**Computed values for crystals of space group I4/mmm that contain nitrogen: formation energy and mean nearest-neighbour distance**

These are my PET-OMAD-S results from UPET for 10 crystals of space group I4/mmm that contain nitrogen, listing the formation energy and mean nearest-neighbour distance of each.

\begin{tabular}{lrr}
\hline
crystal & formation energy (eV/atom) & mean nearest-neighbour distance (Å) \\
\hline
CsN2 & -0.2385 & 1.7864 \\
KAg2BN2 & 0.0554 & 1.9555 \\
Ca2ZnN2 & -0.8162 & 2.0412 \\
ZrTi3N4 & -1.9076 & 2.1346 \\
YAlIn2N4 & -0.6074 & 2.1439 \\
Nb4N3 & -1.1867 & 2.1572 \\
HfNb2N3 & -1.4584 & 2.1641 \\
Ta3NbC2N2 & -0.9018 & 2.1968 \\
Ba2CdN2 & -0.3407 & 2.2555 \\
AlGa3P2N2 & 0.1459 & 2.3438 \\
\hline
\end{tabular}

AlGa3P2N2 has the highest formation energy in the table at 0.1459 eV/atom, and ZrTi3N4 has the lowest formation energy at -1.9076 eV/atom. As far as I can tell, the formation energy doesn't follow the mean nearest-neighbour distance here, in either direction. Averaged over the 3 crystals that contain niobium, the formation energy is -1.1823 eV/atom. For the rest it is -0.5299 eV/atom. Calculations of this kind don't tell you whether all of these crystals can actually be made, and some of them exist only on paper.